# Calculated effective hole mass and band gap of crystals of four elements

Below are the effective hole mass and band gap of 9 crystals of four elements, all calculated in VASP at the PBEsol level.

| crystal | hole mass (mₑ) | band gap (eV) |
|---|---|---|
| Hf2TiSiO8 (Cmm2) | 2.265 | 2.109 |
| GaCuSi2O6 (C2/c) | 4.913 | 2.063 |
| ZrSiGe4N8 (R3m) | 0.785 | 1.824 |
| Sc2AlIn3N6 (C2/m) | 0.543 | 1.683 |
| Cd4Si3GeN8 (P1) | 1.053 | 1.515 |
| Cs2Pt3Se2S2 (Fmm2) | 1.017 | 1.351 |
| ScGa2In3P6 (Cm) | 0.262 | 0.947 |
| Al2GaInSb4 (I-42m) | 0.092 | 0.549 |
| MgGe2SeS2 (I4/mmm) | 0.086 | 0.402 |

Where the effective hole mass is larger, the band gap tends to be larger too. Compare Cd4Si3GeN8 and ZrSiGe4N8: the effective hole mass is 1.053 mₑ against 0.785 mₑ, so larger for Cd4Si3GeN8, but the band gap of Cd4Si3GeN8, 1.515 eV, is smaller than the 1.824 eV of ZrSiGe4N8. The largest band gap belongs to Hf2TiSiO8 (2.109 eV), the smallest to MgGe2SeS2 (0.402 eV). Mean band gap: 1.878 eV for the 4 crystals that contain silicon, 0.986 eV for the rest.

Such calculations cannot tell whether each of these crystals can be made. Some exist only on paper.